Table: effective hole mass and mean nearest-neighbour distance of crystals of space group Cm that contain phosphorus

The following 12 crystals of space group Cm that contain phosphorus were calculated with PBEsol in GPAW 26.7.0. The table gives their effective hole mass and mean nearest-neighbour distance.

\begin{tabular}{lrr}
\hline
crystal & hole mass (mₑ) & mean nearest-neighbour distance (Å) \\
\hline
HfGeSn2P4 & 0.60 & 2.41 \\
AlIn5As2P4 & 0.10 & 2.48 \\
Al6AsP5 & 0.33 & 2.38 \\
Al2In3As2P3 & 0.18 & 2.44 \\
In6AsP5 & 0.09 & 2.55 \\
Al2InAsP2 & 0.25 & 2.41 \\
AlInP2 & 0.27 & 2.41 \\
Zn3Al3AsP2S3 & 0.33 & 2.33 \\
Al6Sb2As3P & 0.24 & 2.46 \\
Al3As2P & 0.27 & 2.41 \\
AlIn2AsP2 & 0.20 & 2.46 \\
AlGa5P6 & 0.22 & 2.37 \\
\hline
\end{tabular}

Across the table, In6AsP5 is at the top end of the mean nearest-neighbour distance range with 2.55 Å, and Zn3Al3AsP2S3 is at the bottom end with 2.33 Å. There is an inverse tendency: where the effective hole mass is larger, the mean nearest-neighbour distance is usually smaller. Compare HfGeSn2P4 and AlGa5P6: the effective hole mass is 0.60 mₑ for HfGeSn2P4 and 0.22 mₑ for AlGa5P6, so HfGeSn2P4 has the larger effective hole mass. Its mean nearest-neighbour distance is nevertheless larger, at 2.41 Å against 2.37 Å.